**Crystals that contain nickel: maximum atomic spin moment, degree of spin polarisation near the Fermi level, density of states near the Fermi level and volume per atom**

The table below holds calculated values of maximum atomic spin moment, degree of spin polarisation near the Fermi level, density of states near the Fermi level and volume per atom for 12 crystals that contain nickel. All of them come from PBEsol runs in GPAW.

| crystal | structure | max. spin moment of an atom (μB) | degree of spin polarisation (%) | DOS within 0.2 eV of the Fermi level (states/eV per atom) | volume per atom (Å³) |
|---|---|---|---|---|---|
| Co2NiRu | P-6m2 | 1.3 | 35 | 1.181 | 11.3 |
| NiCu | P4/nmm | 0.4 | 54 | 1.080 | 10.9 |
| FeNi | P4/nmm | 2.4 | 17 | 0.958 | 10.8 |
| NiCl3 | R-3c | 0.5 | 4 | 0.640 | 18.5 |
| CoNiPd2 | Cm | 1.9 | 74 | 1.139 | 12.7 |
| Fe2NiPt | I4/mmm | 2.7 | 38 | 0.615 | 12.2 |
| Co2NiCu | I4/mmm | 1.7 | 72 | 1.160 | 10.7 |
| MnFe6Ni | P4/mmm | 2.3 | 2 | 1.319 | 11.0 |
| NiCu2WO6 | R3 | 1.6 | 74 | 0.443 | 10.2 |
| BaNi3O4 | Cmmm | 0.7 | 53 | 0.636 | 14.4 |
| Co5NiIr2 | C2/m | 1.8 | 31 | 1.253 | 11.5 |
| Fe2CoNi | Heusler | 2.7 | 80 | 1.452 | 11.1 |

Knowing the volume per atom tells us little about the degree of spin polarisation near the Fermi level here. Crystals that contain copper (3 of them) reach a mean volume per atom of 10.6 Å³, against 12.6 Å³ for the rest. NiCu2WO6 shows the smallest volume per atom, 10.2 Å³, and NiCl3 the largest, 18.5 Å³.